For 14 crystals that contain oxygen, the band gaps below were calculated with WC in GPAW. Before these calculations, each structure was relaxed with PBEsol. The mean atomic mass is not a calculated result. It follows directly from the formula.

```
crystal     structure  band gap (eV)  mean atomic mass (u)
ZrSnPb2O6      P4/mmm          2.373                  72.0
TiCoO3            R-3          0.000                  31.0
TiSnO            P3m1          0.000                  60.9
BaCaZr2O6      P4/mmm          3.206                  45.6
NbWO5          Pmc2_1          0.000                  51.0
ScFeSb2O6         R3m          0.849                  44.0
LiNbO3           R-3c          2.534                  29.6
BaZr2SnO6      P4/mmm          3.080                  53.4
SrHfO3         I4/mcm          4.083                  62.8
Ba2ZrSnO6      P4/mmm          2.345                  58.1
InAuO          P4/mmm          0.000                 109.3
GeSnO4           Cmmm          0.683                  42.6
BaSrHfSnO6     P4/nmm          2.492                  61.8
AlGaO3            R-3          3.914                  28.9
```

Look at the band gap and mean atomic mass columns side by side. No clear trend appears in this set. The mean band gap is 2.781 eV for the 4 crystals that contain barium. It is 1.444 eV for the others in the table.